## Crystals that contain bismuth, shear modulus, density, mean nearest-neighbour distance and Debye temperature

We calculated shear modulus, density, mean nearest-neighbour distance and Debye temperature for 11 crystals that contain bismuth with PBEsol, running VASP. The values follow.

| crystal | structure | shear modulus (GPa) | density (g/cm³) | mean nearest-neighbour distance (Å) | elastic Debye temperature (K) |
|---|---|---|---|---|---|
| Tl2Bi2TeSe3 | Cm | 22 | 8.250 | 3.02 | 173 |
| LiBiF6 | R-3 | 16 | 5.021 | 2.02 | 241 |
| LiBiSe2 | R-3m | 25 | 6.630 | 2.83 | 224 |
| RuBiO3 | R3c | 63 | 10.088 | 2.10 | 366 |
| Mg3BiH3 | Pm-3m | 23 | 3.206 | 2.64 | 323 |
| Cs3BiSbBr9 | P3m1 | 6 | 4.594 | 3.00 | 115 |
| Al2BiAs | P-4m2 | 30 | 5.176 | 2.56 | 265 |
| AlGa3BiSb3 | Pmm2 | 26 | 5.705 | 2.66 | 230 |
| GdNiBi | half-Heusler | 52 | 10.629 | 2.78 | 261 |
| BiVO4 | I4_1/a | 49 | 7.117 | 1.84 | 378 |
| GdBi | rock salt | 31 | 9.757 | 3.15 | 188 |

The shear modulus is highest for RuBiO3 and lowest for Cs3BiSbBr9. A higher shear modulus tends to go with a higher density, though not without exceptions. Al2BiAs and Tl2Bi2TeSe3 go against this tendency. The shear modulus of Al2BiAs is 30 GPa and that of Tl2Bi2TeSe3 is 22 GPa, but the density of Al2BiAs, 5.176 g/cm³, is lower than that of Tl2Bi2TeSe3, 8.250 g/cm³. Calculations of this kind do not establish that all of these crystals can be made. Some exist only on paper.